# Computed density of states near the Fermi level and Fermi velocity for crystals of space group P3m1

Calculated density of states near the Fermi level and Fermi velocity for 8 crystals of space group P3m1 follow. Method: LDA, program: Quantum ESPRESSO. These calculations start from structures relaxed with PBE. The mean atomic mass column comes from the chemical formula, not from the calculations.

| crystal | DOS within 0.2 eV of the Fermi level (states/eV per atom) | mean atomic mass (u) | mean Fermi velocity (×10⁵ m/s) |
|---|---|---|---|
| GeSn2Pb | 0.3 | 129.31 | 4.1 |
| Tl2CO | 0.2 | 109.19 | 4.0 |
| FeCoPd | 1.2 | 73.73 | 2.3 |
| HfTiCN | 0.4 | 63.09 | 4.0 |
| Ge3C | 0.2 | 57.48 | 4.5 |
| AlFeSbN | 0.6 | 54.65 | 5.0 |
| AlFeAsN | 0.9 | 42.94 | 2.8 |
| AlFePN | 0.8 | 31.95 | 2.6 |

In most pairs of crystals, the one with the higher Fermi velocity has the lower density of states near the Fermi level. AlFeSbN and Tl2CO go against this tendency. AlFeSbN has the higher Fermi velocity (5.0 ×10⁵ m/s against 4.0 ×10⁵ m/s), yet its density of states near the Fermi level is higher: 0.6 states/eV per atom against 0.2 states/eV per atom. The 4 crystals that contain iron have a mean Fermi velocity of 3.2 ×10⁵ m/s. The others average 4.2 ×10⁵ m/s. Replacing one element by the next heavier one in its group raises Fermi velocity each time: AlFePN 2.6 ×10⁵ m/s, AlFeAsN 2.8 ×10⁵ m/s, AlFeSbN 5.0 ×10⁵ m/s. Of all entries, AlFeSbN shows the highest Fermi velocity (5.0 ×10⁵ m/s) and FeCoPd the lowest (2.3 ×10⁵ m/s).